# Films that contain aluminium: work function and surface energy

Below are 15 films that contain aluminium. For each one, the table gives work function and surface energy. The values come from LDA calculations in Quantum ESPRESSO.

```
crystal	crystal structure	film	work function (eV)	surface energy (J/m²)
SrAlAg2Sb(100)	I4mm	8.9 Å	3.76	0.9
CaZrAl2Pb2(100)	I4mm	6.4 Å	3.93	1.1
TiAlO3(11-20)	R3c	9.8 Å	3.94	1.8
KYAl8(010)	C2/m	4.3 Å	3.98	1.0
TiAl3(100)	I4/mmm	3.8 Å	4.43	2.0
Al5Ni2(11-20)	R-3m	5.6 Å	4.45	1.5
TiAl2(010)	Cmmm	17.9 Å	4.49	1.8
Ta2NbAl9(100)	C2/m	4.2 Å	4.50	2.5
ZnAl4Pt(100)	I422	6.1 Å	4.52	1.3
Al2W(100)	Cmmm	5.5 Å	4.60	2.1
Al6NiRu(11-20)	P-6m2	6.3 Å	4.66	1.4
Al3Co(111)	Cu3Au type	4.3 Å	4.67	1.2
Al2Ru(110)	antifluorite	12.2 Å	4.67	1.7
AlNi(110)	CsCl type	8.0 Å	4.94	1.9
AlGaSbAs(11-20)	R3m	6.2 Å	5.13	0.8
```

Is work function related to surface energy in this table? Not in any clear way.